## Maximum atomic spin moment and degree of spin polarisation near the Fermi level in crystals that contain manganese

I calculated the maximum atomic spin moment and degree of spin polarisation near the Fermi level of 17 crystals that contain manganese with LDA, using SIESTA, and the table lists the results. Before these calculations I relaxed the crystal structures with a different method, PBEsol. I did not calculate the mean atomic mass: it follows from the formula alone. Calculations of this kind do not show whether all of these crystals can be made, and some of them exist only on paper.

| crystal | max. spin moment of an atom (μB) | degree of spin polarisation (%) | mean atomic mass (u) |
|---|---|---|---|
| K2MnAgF6 (Fm-3m) | 3.704 | 100.0 | 35.5 |
| K2MnCoF6 (P4/mmm) | 4.410 | 71.3 | 30.6 |
| Ba2MnFeO6 (P4/mmm) | 2.982 | 51.8 | 48.1 |
| TiMnSi2 (Pmn2_1) | 0.895 | 40.8 | 39.7 |
| MnFe4 (Fmmm) | 2.167 | 40.6 | 55.7 |
| CaMn2Sb2 (P-3m1) | 3.030 | 39.0 | 78.7 |
| Sr2MnFeO6 (P4/mmm) | 2.756 | 37.8 | 38.2 |
| V2MnFe (P4/mmm) | 0.422 | 34.6 | 53.2 |
| NaMnSb (P4/nmm) | 3.544 | 21.4 | 66.6 |
| MnFe2Ni5 (C222) | 2.612 | 20.0 | 57.5 |
| Mn3Fe3GeSn (P-6m2) | 1.774 | 19.8 | 65.5 |
| Mn2Au5 (C2/m) | 3.882 | 18.7 | 156.4 |
| MnNi2Pd2Pt3 (Cmmm) | 3.283 | 17.7 | 121.3 |
| MnFe2Ni5 (Pmmm) | 2.542 | 11.5 | 57.5 |
| MnFePd5Pt (Pmmm) | 3.849 | 7.1 | 104.7 |
| Sr2MnBiO6 (Fm-3m) | 2.715 | 5.3 | 53.5 |
| MnAu2 (I4/mmm) | 3.855 | 4.0 | 149.6 |

- The highest degree of spin polarisation near the Fermi level in the table belongs to K2MnAgF6 (100.0 %), the lowest to MnAu2 (4.0 %).
- Where one crystal has a higher mean atomic mass than another, its degree of spin polarisation near the Fermi level is usually lower.
- The tendency does not hold for CaMn2Sb2 and Sr2MnBiO6: with 78.7 u the mean atomic mass of CaMn2Sb2 is higher than the 53.5 u of Sr2MnBiO6, while the degree of spin polarisation near the Fermi level of CaMn2Sb2, 39.0 %, is higher than that of Sr2MnBiO6, 5.3 %.
- I also find the tendency broken by Mn2Au5 and MnFePd5Pt. The mean atomic mass of Mn2Au5 is higher, 156.4 u compared with 104.7 u for MnFePd5Pt, but its degree of spin polarisation near the Fermi level is higher, at 18.7 % against 7.1 %.